Below are the ionisation energy and band gap of 7 films with (110) faces that contain oxygen. They were calculated, not measured. The method was PBE, and the program was SIESTA. Structures were not relaxed in this step. They had been relaxed beforehand with PBEsol.

```
crystal       crystal structure    film  ionisation energy (eV)  band gap (eV)
Ca3CdO4(110)             P4/mmm   4.8 Å                    3.71            2.1
VCrO4(110)                 Cmcm   9.2 Å                    4.62            0.2
Mg3ZnO4(110)             P4/mmm   8.5 Å                    4.64            2.7
ZrHfO4(110)              I4_1/a   5.4 Å                    5.11            2.9
ZnBe3O4(110)               Amm2   5.1 Å                    6.49            3.3
TiO2(110)                  C2/m  10.7 Å                    7.20            2.8
SiGeO4(110)              I4_1md   6.5 Å                    8.41            2.9
```

Where the ionisation energy is higher, the band gap is mostly larger too. TiO2(110) does not fit this pattern when set beside ZrHfO4(110). Its ionisation energy is higher, 7.20 eV against 5.11 eV. Its band gap is smaller, 2.8 eV against 2.9 eV. Sorted by band gap, the table starts with VCrO4(110) at 0.2 eV. It ends with ZnBe3O4(110) at 3.3 eV.